Listed: 11 crystals that contain iron, with their density and net spin moment per atom from WC calculations in SIESTA.

| crystal | density (g/cm³) | net moment per atom (μB) |
|---|---|---|
| Sc2FeRuO6 (R3) | 5.258 | 0.38 |
| MnFe2CoNi8 (Pmmm) | 8.979 | 1.29 |
| BaFeO3 (cubic perovskite) | 6.708 | 0.72 |
| FePb (P2_13) | 11.521 | 1.23 |
| MnFePt2 (I-4m2) | 15.007 | 0.12 |
| Fe3Ni (Fm-3m) | 8.342 | 2.16 |
| AlFe3C (Pm-3m) | 6.639 | 0.60 |
| BiFeO3 (R3c) | 8.570 | 0.00 |
| Mn2Fe3Ni (P4/mmm) | 8.529 | 1.59 |
| FeNi3 (Fm-3m) | 8.925 | 1.11 |
| Rb2KFeF6 (Fm-3m) | 3.629 | 0.50 |

The largest net spin moment per atom belongs to Fe3Ni, at 2.16 μB. The smallest belongs to BiFeO3, at 0.00 μB. There is no clear relation between the net spin moment per atom and the density of these crystals. The 4 crystals that contain nickel have a mean net spin moment per atom of 1.54 μB, the others one of 0.51 μB.